# Density and volume per atom of crystals of three elements

Using PBE in the unnamed plane-wave code, we obtained the density and volume per atom of 14 crystals of three elements. The table shows them. The column for mean atomic mass is derived from the formula rather than calculated.

```
crystal                   density (g/cm³)  mean atomic mass (u)  volume per atom (Å³)
Hg2Ru2O7 (Fd-3m)                     8.68                 65.03                  12.4
Si2As2O (P6/mmm)                     4.33                 44.40                  17.0
Ga3BiO4 (I-42m)                      6.64                 60.27                  15.1
Zr4TiC5 (C2/c)                       6.28                 47.28                  12.5
Al2Ga3P5 (I-4m2)                     3.33                 41.80                  20.9
SrPd2B3 (Cmmm)                       7.31                 55.48                  12.6
MgZn5O6 (P4/mmm)                     6.14                 37.27                  10.1
Na4BI (F-43m)                        2.12                 38.28                  30.0
ZnCd3Te4 (P4/mmm)                    6.85                114.13                  27.7
BaPdMo2 (R-3m)                       6.96                108.91                  26.0
Hf2TiN3 (P-3m1)                     11.15                 74.48                  11.1
CaGeH4 (I4_1/amd)                    2.80                 19.46                  11.5
RbWF3 (cubic perovskite)             5.93                 65.26                  18.3
TiMo2Ge6 (Fmmm)                      7.97                 75.06                  15.6
```

The highest density in the table belongs to Hf2TiN3 (11.15 g/cm³). The lowest density belongs to Na4BI (2.12 g/cm³). The mean atomic mass largely follows the density. Crystals with a higher density mostly show a higher mean atomic mass. Compare Hg2Ru2O7 with ZnCd3Te4. The density of Hg2Ru2O7 is higher, at 8.68 g/cm³ against 6.85 g/cm³. But its mean atomic mass is lower, at 65.03 u against 114.13 u. ZnCd3Te4 has heavier atoms than Hg2Ru2O7, yet a lower density. Its volume per atom of 27.7 Å³, against 12.4 Å³ for Hg2Ru2O7, accounts for this. For the 3 crystals that contain titanium, the density averages 8.47 g/cm³. The remaining crystals average 5.55 g/cm³.

With PBE, calculated volumes usually exceed measured ones slightly. The densities are correspondingly slightly low.